Computed band gaps of selected crystals that contain silicon

For 8 crystals that contain silicon, the band gaps were computed with vdW-DF-cx, using SIESTA. The results are given in the table. Structural relaxation was done beforehand with HSE06. Unlike the other columns, the mean atomic mass follows from the chemical formula and needs no calculation.

| crystal | mean atomic mass (u) | band gap (eV) |
|---|---|---|
| La2MgSiO6 (R-3) | 42.6 | 4.022 |
| Zn4SiSn3P8 (C2) | 55.8 | 1.238 |
| Zr2TiSiO8 (Cmm2) | 32.2 | 2.190 |
| CaSi2O5 (C2/c) | 22.0 | 5.068 |
| Cu2SiSeS2 (Imm2) | 49.7 | 0.419 |
| ZnSiP2 (I-42d) | 38.9 | 1.308 |
| Zn2SiSnP4 (I-4) | 50.2 | 1.285 |
| Zn4Si3SnP8 (C2) | 44.5 | 1.336 |

Crystals with a larger band gap mostly have a lower mean atomic mass, though this is a tendency and not a strict rule. Compare La2MgSiO6 with Zr2TiSiO8. Although La2MgSiO6 has the larger band gap (4.022 eV versus 2.190 eV), its mean atomic mass of 42.6 u is higher than the 32.2 u of Zr2TiSiO8. CaSi2O5 has the largest band gap in the table (5.068 eV), and Cu2SiSeS2 the smallest (0.419 eV).